# On the electron affinity and band gap of films that contain gallium

Calculations with PBE in Quantum ESPRESSO provide the electron affinity and band gap of the 16 films that contain gallium gathered in the table below.

\begin{tabular}{lrrrr}
\hline
crystal & crystal structure & film & electron affinity (eV) & band gap (eV) \\
\hline
ScGaN2(010) & Pmmn & 6.7 Å & 2.55 & 1.66 \\
CaGa2P2(11-20) & P6\_3/mmc & 3.9 Å & 3.15 & 0.68 \\
GaBiO3(001) & C2/m & 20.7 Å & 3.18 & 1.85 \\
Al3GaPN3(11-20) & P3m1 & 8.2 Å & 3.53 & 1.04 \\
GaInP2(11-20) & P3m1 & 8.1 Å & 3.77 & 1.66 \\
Al2Ga2PN3(11-20) & P3m1 & 6.6 Å & 3.78 & 1.25 \\
Ga2InP3(110) & Cmc2\_1 & 11.7 Å & 3.79 & 1.50 \\
Ga2AsP(100) & C2/m & 6.6 Å & 3.88 & 1.53 \\
AlGa2In2P5(11-20) & R3m & 8.0 Å & 4.00 & 1.41 \\
Al2Ga3AsP4(11-20) & R3m & 7.9 Å & 4.16 & 1.29 \\
GaAlP2(11-20) & R3m & 7.8 Å & 4.22 & 1.37 \\
Al2GaInN4(100) & I-4 & 11.5 Å & 4.37 & 0.38 \\
Ga2AsN(11-20) & R3m & 7.3 Å & 4.43 & 0.48 \\
Al2Ga2InSb5(11-20) & R3m & 6.7 Å & 4.58 & 0.15 \\
AlGa3BP5(100) & – & 9 Å, B at the surface & 4.60 & 0.88 \\
AlGa4As5(11-20) & R3m & 6.1 Å & 4.73 & 0.34 \\
\hline
\end{tabular}

Of the crystals listed, AlGa4As5(11-20) has the largest electron affinity, 4.73 eV, and ScGaN2(010) the smallest, at 2.55 eV. Comparing the electron affinity with the band gap, one finds that a larger electron affinity goes with a smaller band gap in most of the table. A departure from this tendency is seen for Ga2AsP(100) and CaGa2P2(11-20). Of the two, Ga2AsP(100) has the larger electron affinity, 3.88 eV compared with 3.15 eV, whereas its band gap, 1.53 eV, is larger than the 0.68 eV of CaGa2P2(11-20). The comparison of AlGa2In2P5(11-20) with Al3GaPN3(11-20) also runs against the trend. With an electron affinity of 4.00 eV, AlGa2In2P5(11-20) exceeds the 3.53 eV of Al3GaPN3(11-20) and thus has the larger electron affinity, but its band gap (1.41 eV) is larger than the value of 1.04 eV obtained for Al3GaPN3(11-20). A similar electron affinity does not imply a similar band gap, as Al2Ga2InSb5(11-20) and AlGa3BP5(100) show: their electron affinities of 4.58 eV and 4.60 eV nearly coincide, while their band gaps are 0.15 eV and 0.88 eV. Grouping the crystals shows a mean electron affinity of 4.22 eV for the 9 that contain aluminium, set against 3.54 eV for all the others.